**Computed bulk modulus, Debye temperature and mean nearest-neighbour distance of selected crystals of space group Pm that contain phosphorus**

This section collects bulk modulus, Debye temperature and mean nearest-neighbour distance for 18 crystals of space group Pm that contain phosphorus. All values are my own MACE-MPA-0 results from MACE 0.3.16.

```
crystal        bulk modulus (GPa)  elastic Debye temperature (K)  mean nearest-neighbour distance (Å)
Ta2NbPN2                      161                          276.5                                2.186
Fe6Ni2AsP3                    140                          408.8                                2.230
ZrHfCoP                       139                          353.3                                2.487
WMoSbAsP2                     135                          361.2                                2.441
Al5InP4N2                      98                          469.3                                2.127
Al6As4PN                       84                          383.8                                2.278
Al2Ga2SbP3                     78                          374.8                                2.417
Ga10SbAsP8                     74                          352.6                                2.397
Al2GaIn2As2P3                  74                          324.9                                2.458
Ga6As4PN                       70                          312.4                                2.297
Ga6SbAs2P3                     68                          322.7                                2.422
Al2In2SbP3                     68                          296.3                                2.484
Al4Sb2AsP                      66                          323.1                                2.477
Ga6Sb2AsP3                     62                          302.6                                2.444
In6As4PN                       61                          233.3                                2.494
AlGa2InSb3P                    49                          240.2                                2.556
Ga3InSb3P                      49                          233.1                                2.559
Li10PNCl4                      29                          432.8                                2.273
```

As a rule, a larger mean nearest-neighbour distance goes with a lower Debye temperature here, with some exceptions. ZrHfCoP and Ta2NbPN2 go against this: ZrHfCoP has the larger mean nearest-neighbour distance of the two (2.487 Å against 2.186 Å), yet its Debye temperature is higher (353.3 K against 276.5 K). With mean nearest-neighbour distance values of 2.487 Å and 2.494 Å, ZrHfCoP and In6As4PN are almost equal in this respect, yet their Debye temperature differs clearly: 353.3 K against 233.3 K. I cannot tell from these calculations whether every crystal listed can be made, and some are known only on paper.